### Calculated change in volume per atom and distance to the site's neighbours for point defects in crystals that contain cadmium

For 13 point defects in crystals that contain cadmium, the change in volume per atom and distance to the site's neighbours given here were computed at the LDA level using VASP.

<table>
<tr><th>crystal</th><th>crystal structure</th><th>defect</th><th>change in volume (%)</th><th>mean distance to neighbours (Å)</th></tr>
<tr><td>MgCdSeS</td><td>R3m</td><td>25% Br</td><td>3.64</td><td>2.76</td></tr>
<tr><td>ZnCd3S4</td><td>P-43m</td><td>25% In</td><td>2.67</td><td>2.51</td></tr>
<tr><td>ZnCdPF</td><td>P-6m2</td><td>Se-doped, cell of 32 atoms</td><td>1.49</td><td>2.53</td></tr>
<tr><td>Cd3TeS2</td><td>P3m1</td><td>Bi-doped, −3% biaxial strain in the (0001) plane, cell of 24 atoms</td><td>0.88</td><td>2.77</td></tr>
<tr><td>HgCdTe2</td><td>P3m1</td><td>In-doped, cell of 36 atoms</td><td>0.75</td><td>2.82</td></tr>
<tr><td>Zn3CdO4</td><td>P3m1</td><td>8.33% Al</td><td>-0.33</td><td>1.80</td></tr>
<tr><td>Cd5Te4S</td><td>R3m</td><td>8.33% Sb</td><td>-0.37</td><td>2.70</td></tr>
<tr><td>ZnCd5Te6</td><td>P3m1</td><td>20% Sb</td><td>-0.38</td><td>3.06</td></tr>
<tr><td>Cd3HgTe2Se2</td><td>Pmm2</td><td>12.5% As, −1% biaxial strain in the (001) plane</td><td>-0.99</td><td>2.55</td></tr>
<tr><td>Cd2AsBr</td><td>R3m</td><td>Ga-doped, cell of 28 atoms</td><td>-1.15</td><td>2.39</td></tr>
<tr><td>MgZn3Cd2O6</td><td>P3m1</td><td>Al-doped, cell of 36 atoms</td><td>-2.06</td><td>1.77</td></tr>
<tr><td>Cd6TeSe5</td><td>R3</td><td>Cu-doped, cell of 24 atoms</td><td>-2.84</td><td>2.41</td></tr>
<tr><td>Li4Mg3Cd</td><td>R-3m</td><td>16.7% Au</td><td>-4.96</td><td>2.94</td></tr>
</table>

The distances to the site's neighbours range from 1.77 Å for Al-doped MgZn3Cd2O6 to 3.06 Å for ZnCd5Te6 with 20% Sb. In this set of crystals, the change in volume per atom shows no clear dependence on the distance to the site's neighbours. For ZnCd3S4 with 25% In the distance to the site's neighbours is 2.51 Å and the change in volume per atom 2.67 %. For Cd3HgTe2Se2 with 12.5% As the values are 2.55 Å and -0.99 %, so only the change in volume per atom differs appreciably.